Computed band gaps of crystals that contain germanium

We calculated the band gaps of 9 crystals that contain germanium with MS2, using VASP 6.6.1, and collected the results in the table below. The crystal structures used here had been relaxed beforehand with PBEsol. The mean atomic mass in the table comes straight from the formula, not from the calculations.

| crystal | structure | mean atomic mass (u) | band gap (eV) |
|---|---|---|---|
| Ge2SiN4 | P2_1/m | 32.77 | 3.1 |
| Si2GeSnO8 | Immm | 31.29 | 2.8 |
| MgGeP2 | Pna2_1 | 39.72 | 1.8 |
| Ti2GeSnO8 | Pmmm | 34.59 | 1.8 |
| GeSnO4 | P2_1/m | 42.56 | 1.7 |
| In2GeSnO6 | R3 | 51.70 | 1.4 |
| Ta2NbSi3Ge3 | C2 | 84.11 | 0.0 |
| Rb2Zn3GeAs4 | C222 | 73.94 | 0.0 |
| GeO2 | fluorite | 34.88 | 0.0 |

With mean atomic masses of 34.59 u and 34.88 u, Ti2GeSnO8 and GeO2 are almost level, but the band gap separates them clearly: 1.8 eV against 0.0 eV. Broadly speaking, the crystals whose mean atomic mass is higher are the ones whose band gap is smaller. For GeSnO4 against GeO2 it works the other way: the higher mean atomic mass belongs to GeSnO4 (42.56 u against 34.88 u), but the band gap of GeSnO4 is larger (1.7 eV against 0.0 eV).